Values of minimum direct gaps for 16 crystals that contain oxygen are given below. They were calculated with the unnamed plane-wave code at the HSE03 level. Relaxation of the structures was done earlier with PBE, not with the method used here. Unlike the other columns, the mean atomic mass follows directly from the formula.

```
crystal                   minimum direct gap (eV)  mean atomic mass (u)
LiNb2HO6 (R3)                               4.459                 28.98
Sr4Hf3O10 (I4/mmm)                          5.241                 61.53
ZnGaTlO4 (R3m)                              1.556                 57.64
NiO (NiAs type)                             4.243                 37.35
ZrGe3O8 (P2/m)                              2.682                 36.43
In2O3 (Fdd2)                                1.664                 55.53
WO3 (P6/mmm)                                2.223                 57.96
TiWO5 (Pmn2_1)                              2.961                 44.53
Lu4NbAlO10 (Cc)                             4.853                 61.23
YTaO4 (P2/c)                                5.775                 55.64
YAlO3 (cubic perovskite)                    4.770                 32.78
LiTa2HO6 (R3)                               4.934                 46.58
Sr2ZrSnO6 (I4/m)                            5.283                 48.12
WSiO5 (I4mm)                                2.811                 41.70
SnSiO4 (I-4)                                4.891                 35.13
ZrHfTi2O8 (C222)                            3.444                 41.12
```

We find no clear trend of the minimum direct gap with the mean atomic mass in this set.